Table of density of states near the Fermi level and mean nearest-neighbour distance for crystals of space group P-6m2

The table below lists the density of states near the Fermi level and mean nearest-neighbour distance I have calculated so far for 10 crystals of space group P-6m2, using PBE in CP2K. I list the mean atomic mass for reference. It comes from the chemical formula, not from the calculations.

```
crystal     DOS within 0.2 eV of the Fermi level (states/eV per atom)  mean nearest-neighbour distance (Å)  mean atomic mass (u)
In2AuSn                                                          0.45                               2.9842                136.33
VW4N5                                                            0.45                               2.1575                 85.63
Sc4HgPb                                                          1.38                               2.9911                 97.94
Li2ZrMoO4                                                        0.65                               2.0999                 33.13
Ta2NbWC4                                                         0.65                               2.2315                 85.84
Ge3Pb                                                            0.16                               2.5565                106.27
Cd3Ge3B2C2                                                       0.34                               2.2312                 60.08
TaW4C5                                                           0.26                               2.1971                 97.64
Zr4AlPb                                                          0.87                               2.9224                 99.85
CdGeAs4P2                                                        0.37                               2.6477                 68.33
```

Among these results, Li2ZrMoO4 has the smallest mean nearest-neighbour distance (2.0999 Å) and Sc4HgPb the largest mean nearest-neighbour distance (2.9911 Å). On the whole, a larger mean nearest-neighbour distance is mostly found in the crystals whose mean atomic mass is higher.

I note an exception in TaW4C5 compared with CdGeAs4P2: its mean atomic mass is higher (97.64 u versus 68.33 u), while its mean nearest-neighbour distance is smaller (2.1971 Å versus 2.6477 Å). Although Sc4HgPb (97.94 u) and TaW4C5 (97.64 u) are nearly equal in mean atomic mass, they differ clearly in mean nearest-neighbour distance, with 2.9911 Å and 2.1971 Å respectively.